**Results for hydrogen interstitials in crystals that contain oxygen: defect formation energy and maximum shift of a host atom**

Below you will find defect formation energy and maximum shift of a host atom of 16 hydrogen interstitials in crystals that contain oxygen. The numbers come from MACE-MPA-0+D3(BJ) calculations run in MACE.

\begin{tabular}{lrrrr}
\hline
crystal & crystal structure & defect & defect formation energy (eV) & max. shift of a host atom (Å) \\
\hline
Zr3GeO8 & Cmmm & H interstitial, cell of 25 atoms & -0.68 & 0.30 \\
MgZn2CdO4 & P3m1 & H interstitial, cell of 49 atoms & 0.60 & 1.17 \\
Al2O3 & R-3 & H interstitial, cell of 71 atoms & 0.54 & 0.31 \\
In2O3 & Ia-3 & H interstitial, cell of 41 atoms & -0.10 & 0.32 \\
TiO2 & P4\_2/mnm & H interstitial, cell of 25 atoms & -0.32 & 0.26 \\
SrO & rock salt & H interstitial, cell of 33 atoms & 0.75 & 0.16 \\
Ba2TaGaO6 & P4/mmm & H interstitial, cell of 31 atoms & 0.16 & 0.34 \\
CsAgO & I4/mmm & H interstitial, cell of 37 atoms & -0.14 & 0.32 \\
TaAlO4 & Pbcn & H interstitial, cell of 49 atoms & -1.22 & 0.21 \\
BaSb2O6 & P-31m & H interstitial, cell of 28 atoms & -0.14 & 0.27 \\
AlInO3 & R3c & H interstitial, cell of 41 atoms & 0.93 & 0.14 \\
MgZn3O4 & P3m1 & H interstitial, cell of 33 atoms & 0.87 & 0.72 \\
Zn2SiO4 & I-42d & H interstitial, cell of 29 atoms & 0.49 & 0.27 \\
SiO2 & Pnnm & H interstitial, +0.8\% biaxial strain in the (100) plane, cell of 25 atoms & 1.64 & 0.15 \\
Hf3TiO8 & I-42m & H interstitial, cell of 25 atoms & 0.30 & 0.35 \\
ZrHf3O8 & I-42m & H interstitial, cell of 25 atoms & 0.63 & 0.48 \\
\hline
\end{tabular}

The largest maximum shift of a host atom in the table belongs to the H interstitial in MgZn2CdO4, at 1.17 Å, and the smallest to the H interstitial in AlInO3, at 0.14 Å. We could not find any clear link between defect formation energy and maximum shift of a host atom in these results. Crystals that contain zinc (3 of them) average 0.72 Å in maximum shift of a host atom, compared with 0.28 Å for the remainder. The defects are neutral, and their energies are for atoms exchanged with the pure elements.